For 7 crystals of space group Cmmm, the band gaps were calculated with PBE0@PBE using GPAW 26.7.0, and the results are given in the table. The calculations were carried out on structures that had already been relaxed with PBEsol. The column of mean atomic masses is given by the formula of each crystal rather than by the calculations.

```
crystal      band gap (eV)  mean atomic mass (u)
Cs2Ca2BrCl5           7.21                    60
ZrHfO4                6.40                    56
Ba3Zr2HfO9            5.84                    61
Ta2O5                 4.64                    63
HfSn3O8               4.40                    55
W2MoO9                2.48                    51
TlBiI4                2.10                   153
```

Values of the band gap range from 2.10 eV for TlBiI4 to 7.21 eV for Cs2Ca2BrCl5. Within this set, the mean atomic mass cannot be inferred from the band gap, as no clear trend connects the two.